We compute the Young's modulus, Poisson's ratio and elastic constant C13 of 8 crystals of space group P-3m1 with GFN1-xTB, using tblite, and collect the results in the table below. We obtain the mean atomic mass from the chemical formula, not from the calculations.

| crystal | Young's modulus (GPa) | Poisson's ratio | mean atomic mass (u) | C13 (GPa) |
|---|---|---|---|---|
| GeSn | 35.8 | 0.391 | 95.67 | 37.6 |
| SiSn5 | 42.9 | 0.377 | 103.61 | 35.7 |
| W2Se3S | 95.8 | 0.219 | 106.11 | 11.6 |
| SiGe | 99.2 | 0.292 | 50.36 | 40.9 |
| Al3AsP2 | 103.4 | 0.303 | 36.30 | 67.5 |
| LiW3S6 | 106.5 | 0.257 | 75.08 | 38.8 |
| Ti3CN2 | 294.7 | 0.300 | 30.60 | 166.0 |
| SiC5 | 657.5 | 0.197 | 14.69 | 163.6 |

The elastic constant C13 and the mean atomic mass run in opposite directions: where the elastic constant C13 is higher, the mean atomic mass is usually lower. Ti3CN2 and SiC5 illustrate a departure: the elastic constant C13 is 166.0 GPa for Ti3CN2 and 163.6 GPa for SiC5, but the mean atomic mass of Ti3CN2 (30.60 u) is higher than that of SiC5 (14.69 u). The table spans elastic constant C13 values between 11.6 GPa, for W2Se3S, and 166.0 GPa, for Ti3CN2.